# Calculated lattice parameter a, density and density of states near the Fermi level of crystals of space group I4/mmm that contain rhodium

The following table gives the calculated lattice parameter a, density and density of states near the Fermi level for each of 17 crystals of space group I4/mmm that contain rhodium. All values were obtained with r2SCAN in VASP 6.6.1.

| crystal | a (Å) | density (g/cm³) | DOS within 0.2 eV of the Fermi level (states/eV per atom) |
|---|---|---|---|
| BaRh2Bi2 | 4.4496 | 9.53 | 0.95 |
| BaRh2Sb2 | 4.3011 | 7.79 | 0.81 |
| SrRh2Ge2 | 4.1936 | 7.62 | 0.27 |
| LaRh2Ge2 | 4.1925 | 8.71 | 0.50 |
| BaRh2Ge2 | 4.1900 | 7.59 | 0.24 |
| Al4Co2RhRu | 4.1212 | 7.26 | 0.24 |
| YRh2Ge2 | 4.1113 | 8.39 | 0.45 |
| VRh2Sn | 4.1109 | 10.23 | 0.69 |
| ThRh2Si2 | 4.1073 | 9.62 | 0.50 |
| BaRh2As2 | 4.0526 | 7.65 | 0.65 |
| YRh2Si2 | 4.0430 | 7.17 | 0.41 |
| Rh2IrSn | 3.9865 | 14.03 | 1.13 |
| BaRh2P2 | 3.9388 | 6.79 | 0.67 |
| BaRh2B2 | 3.9119 | 6.92 | 0.23 |
| LaRh2B2C | 3.8841 | 8.07 | 0.34 |
| Rh | 3.2576 | 12.11 | 1.39 |
| AlRh2 | 2.8802 | 9.51 | 1.02 |

The largest lattice parameter a in the table belongs to BaRh2Bi2 (4.4496 Å), the smallest to AlRh2 (2.8802 Å). No clear tendency links the lattice parameter a with the density of states near the Fermi level in this set of crystals. The lattice parameter a increases steadily along BaRh2P2 3.9388 Å, BaRh2As2 4.0526 Å, BaRh2Sb2 4.3011 Å, BaRh2Bi2 4.4496 Å, where one element is replaced by the next one down its group.